# Sheets that contain gallium: calculated ionisation energy, mean nearest-neighbour distance and band gap

Listed below are 8 sheets that contain gallium together with their ionisation energy, mean nearest-neighbour distance and band gap, as calculated with PBE+D3(BJ) using VASP 6.6.1.

```
crystal                            form  ionisation energy (eV)  mean nearest-neighbour distance (Å)  band gap (eV)
AlGaCl6                    single layer                     7.9                                2.341          3.968
GaS                  parallel, S over S                     6.0                                2.341          2.249
GaTeCl                         2 layers                     6.5                                2.351          2.208
LiGaCl4                        3 layers                     7.8                                2.382          3.281
GaSe      turned 180°, Se over a hollow                     5.4                                2.462          1.454
Ga4TeSe3                       2 layers                     5.4                                2.484          1.233
GaCuBr4                        3 layers                     5.2                                2.551          0.317
GaTe            turned 180°, Te over Ga                     4.9                                2.561          0.818
```

For most pairs of crystals, the one with the larger band gap has the smaller mean nearest-neighbour distance. LiGaCl4 and GaS run against this tendency. LiGaCl4 has the larger band gap of the two (3.281 eV and 2.249 eV), while its mean nearest-neighbour distance is larger (2.382 Å and 2.341 Å).